### Calculated ionisation energy, minimum direct gap and electron affinity of films with (110) faces

The following table gives ionisation energy, minimum direct gap and electron affinity for 8 films with (110) faces. These are calculated values, obtained with GPAW at the RPBE+D3 level. Before these calculations, all structures had been relaxed using PBEsol.

| crystal | crystal structure | film | ionisation energy (eV) | minimum direct gap (eV) | electron affinity (eV) |
|---|---|---|---|---|---|
| Rb3I2Br(110) | P4/mmm | 9.1 Å | 4.9 | 3.388 | 1.544 |
| BaTe(110) | rock salt | 19.7 Å | 3.9 | 1.389 | 2.505 |
| SiO2(110) | I-42d | 5.3 Å | 7.1 | 4.465 | 2.604 |
| MgO(110) | rock salt | 4.5 Å | 4.3 | 1.427 | 2.933 |
| In2SbP(110) | – | 8 Å, Sb at the surface | 4.1 | 0.795 | 3.569 |
| InP(110) | – | 8 Å, P at the surface | 5.2 | 1.397 | 3.764 |
| InAs(110) | zinc blende | 10.8 Å | 4.8 | 0.752 | 4.019 |
| AlSb(110) | zinc blende | 10.9 Å | 4.6 | 1.203 | 4.049 |

The data suggest that the electron affinity is generally smaller for crystals with a larger minimum direct gap. MgO(110) and BaTe(110) are an exception: the minimum direct gap of MgO(110) is larger (1.427 eV against 1.389 eV), but its electron affinity of 2.933 eV is larger than that of BaTe(110) (2.505 eV). The electron affinity ranges from 1.544 eV for Rb3I2Br(110) to 4.049 eV for AlSb(110). The 3 crystals that contain indium have a mean electron affinity of 3.784 eV, against 2.727 eV for the remainder.